Calculated with PBEsol in the unnamed plane-wave code, the change in volume per atom, gap between filled and empty levels and substitution energy of 6 zinc-doped crystals that contain fluorine are summarized in the following table.

| crystal | crystal structure | defect | change in volume (%) | gap between filled and empty levels (eV) | substitution energy (eV) |
|---|---|---|---|---|---|
| NaLi4F5 | I4/mmm | Zn-doped, cell of 50 atoms | 4.019 | 0.4 | 5.0 |
| BaInBO3F2 | P-62c | Zn-doped, cell of 48 atoms | 2.162 | 0.0 | 6.4 |
| K2NaAlF6 | Fm-3m | Zn-doped, cell of 40 atoms | 1.702 | 0.0 | 8.0 |
| BaMgF4 | Cmc2_1 | Zn-doped, cell of 24 atoms | 0.530 | 5.9 | 3.7 |
| RbBF4 | Cmcm | Zn-doped, cell of 36 atoms | -0.241 | 0.6 | 6.3 |
| CaF2 | fluorite | Zn-doped, cell of 24 atoms | -1.074 | 6.3 | 5.5 |

A larger change in volume per atom mostly goes together with a smaller gap between filled and empty levels. One departure from this trend involves Zn-doped NaLi4F5 and Zn-doped K2NaAlF6: although the change in volume per atom of Zn-doped NaLi4F5 is larger (4.019 % versus 1.702 %), its gap between filled and empty levels, 0.4 eV, is larger than that of Zn-doped K2NaAlF6, 0.0 eV.